In this exercise we work with 19 crystals of 5 elements, whose volume per atom and band gap were computed at the r2SCAN level in GPAW. Keep in mind that the mean atomic mass follows from the formula alone.

| crystal | volume per atom (Å³) | band gap (eV) | mean atomic mass (u) |
|---|---|---|---|
| WMoSbAsP2 (Cm) | 17.135 | 0.000 | 90 |
| HfTa2NbV2C4 (Pc) | 12.253 | 0.000 | 78 |
| Ti2Cr2CuAgS8 (Imm2) | 18.407 | 0.000 | 45 |
| KNbCdWO6 (F-43m) | 12.365 | 0.000 | 52 |
| TaNbWMoAs8 (Cm) | 17.581 | 0.000 | 96 |
| ZnCdHg2SeS3 (Pmm2) | 24.921 | 0.583 | 94 |
| AlInCuAuTe4 (I-4) | 30.147 | 0.626 | 114 |
| ZnAlInTe2S2 (C2) | 27.633 | 1.388 | 75 |
| NaLiTiCu2Se4 (P-42m) | 23.621 | 1.465 | 58 |
| Mg2Cd2Te2SeS (Pmm2) | 29.741 | 1.636 | 80 |
| Li2ZnGeSe2S2 (Fmm2) | 21.365 | 1.669 | 47 |
| KBaTiNbO6 (F-43m) | 12.770 | 2.028 | 41 |
| BaNaTiNbO6 (F-43m) | 12.537 | 2.076 | 40 |
| CsKPbH6O6 (R3) | 12.131 | 2.835 | 32 |
| BaSrHfTiO6 (F-43m) | 13.336 | 2.921 | 55 |
| SrCaZrTiO6 (F-43m) | 12.826 | 2.952 | 36 |
| CsKSnH6O6 (R3) | 11.747 | 4.329 | 26 |
| BaSrHfGeO6 (F-43m) | 12.780 | 4.830 | 57 |
| Sr2CaMgC4O12 (Pm) | 11.703 | 5.231 | 24 |

Similar mean atomic mass does not guarantee similar band gap, as NaLiTiCu2Se4 (58 u, 1.465 eV) and BaSrHfGeO6 (57 u, 4.830 eV) show. Next, set mean atomic mass against band gap. On the whole, the crystals with a higher mean atomic mass are those with a smaller band gap. Against the tendency, Mg2Cd2Te2SeS combines a higher mean atomic mass than Ti2Cr2CuAgS8 (80 u against 45 u) with a band gap that is larger (1.636 eV against 0.000 eV).